All of the numbers in the following table come from calculations with r2SCAN, run in the unnamed plane-wave code. They give the maximum atomic spin moment and gap between filled and empty levels of 8 point defects in crystals that contain oxygen. The structures used here were not relaxed with the same method but had been relaxed beforehand with PBEsol.

```
crystal	crystal structure	defect	max. spin moment of an atom (μB)	gap between filled and empty levels (eV)
Ta2O5	Cmmm	10% N, +0.8% biaxial strain in the (001) plane	0.57	1.6
Ta3NbO10	Amm2	N-doped, cell of 28 atoms	0.58	1.3
NbVO5	Cc	5% N	0.58	1.2
HfTi3O8	Cm	12.5% N	0.56	1.0
Lu2NbVO8	I-4	Eu-doped, cell of 24 atoms	5.94	0.9
ZrTiO4	Pmma	V-doped, cell of 48 atoms	0.78	0.4
TiNiO3	R-3	Ti vacancy, cell of 39 atoms	1.61	0.0
FeSbO4	Cmmm	Sb vacancy, cell of 23 atoms	3.12	0.0
```

The maximum atomic spin moment and the gap between filled and empty levels generally move in opposite directions here: where the maximum atomic spin moment is larger, the gap between filled and empty levels is usually smaller. The comparison of N-doped Ta3NbO10 with HfTi3O8 with 12.5% N goes against the trend. Although N-doped Ta3NbO10 has the larger maximum atomic spin moment of the two, 0.58 μB rather than 0.56 μB, its gap between filled and empty levels is larger: 1.3 eV against 1.0 eV. We see the same kind of exception when we compare Eu-doped Lu2NbVO8 with the Ti vacancy in TiNiO3. The maximum atomic spin moment of Eu-doped Lu2NbVO8 is larger, 5.94 μB rather than 1.61 μB, but its gap between filled and empty levels is larger, with 0.9 eV for Eu-doped Lu2NbVO8 and 0.0 eV for the Ti vacancy in TiNiO3.